The work function and surface energy of 20 films that contain silicon were obtained from PBE calculations performed with GPAW and are collected in the table.

```
crystal          crystal structure    film  work function (eV)  surface energy (J/m²)
Sc2Pt3Si2(010)                Pbam   4.4 Å                 3.8                   1.71
ZrTa2Si6(001)                 C222  13.4 Å                 4.1                   2.32
TiSiGe(110)                   F222   8.5 Å                 4.0                   1.84
Ni2RuSi6(110)                 Immm   6.3 Å                 5.0                   1.10
WSi2(101)                   I4/mmm  14.9 Å                 5.0                   2.10
Si6SnPb(11-20)                 R3m  12.3 Å                 4.7                   0.79
TiNbSi2Ge2(100)                 C2   6.4 Å                 4.2                   1.67
YSi(100)                      Cmcm   4.3 Å                 3.6                   1.55
NiRuSi2(010)                Pmn2_1  16.4 Å                 4.6                   2.65
Pd2SiGe(110)                P4/mmm   4.3 Å                 4.6                   0.64
TiSi2(010)                    Immm  15.4 Å                 4.3                   1.79
CoCuSi2(010)                Pmc2_1  17.3 Å                 4.0                   1.58
SiGe2C(11-20)                 P3m1   9.0 Å                 4.6                   0.58
WSiGe(010)                    Cmmm  12.1 Å                 4.3                   1.74
CoPtSi2(001)                  P2_1   4.8 Å                 4.9                   0.74
YVSi2(110)                  Pmc2_1   9.2 Å                 3.9                   1.06
ScNbSi4(010)                  Amm2   3.6 Å                 4.3                   1.77
SiC(10-10)               NiAs type  12.4 Å                 5.9                   2.97
RhSi(001)                   P2_1/c   5.1 Å                 4.6                   1.39
TiWSi2(010)                  P-6m2   4.5 Å                 3.8                   2.07
```

Within this table, the work function shows no recognisable trend with the surface energy. The extremes of the surface energy are given by SiC(10-10) with 2.97 J/m² at the upper end and by SiGe2C(11-20) with 0.58 J/m² at the lower end. Although WSi2(101) and TiWSi2(010) have almost equal surface energies (2.10 J/m² and 2.07 J/m²), a clear difference in the work function is found, with 5.0 eV against 3.8 eV.